Sheets that contain oxygen: ionisation energy, minimum direct gap and energy above the bulk

This section reports calculated values of the ionisation energy, minimum direct gap and energy above the bulk for 9 sheets that contain oxygen. All calculations were carried out in CP2K at the LDA level.

| crystal | form | ionisation energy (eV) | minimum direct gap (eV) | energy above the bulk (J/m²) |
|---|---|---|---|---|
| CdBiClO2 | single layer | 7.0 | 3.152 | 0.8 |
| Ge3Sb2O9 | single layer | 6.5 | 4.233 | 0.8 |
| LaBiS2O | single layer | 5.4 | 0.751 | 0.5 |
| SnPbO2 | 4 layers | 3.7 | 1.631 | 0.3 |
| Tl2O | 2 layers | 5.0 | 0.729 | 0.3 |
| PbO | 2 layers | 5.1 | 2.571 | 0.3 |
| Si2CO2 | 2 layers | 7.6 | 2.734 | 0.2 |
| LaIO | single layer | 6.8 | 3.784 | 0.2 |
| AlClO | 2 layers | 7.9 | 6.152 | 0.2 |

In general, the minimum direct gap is larger where the ionisation energy is higher. Against this tendency, Si2CO2 has a higher ionisation energy than Ge3Sb2O9 (7.6 eV and 6.5 eV) but a smaller minimum direct gap (2.734 eV and 4.233 eV). The largest minimum direct gap in the table belongs to AlClO (6.152 eV), whereas the smallest minimum direct gap is found for Tl2O (0.729 eV).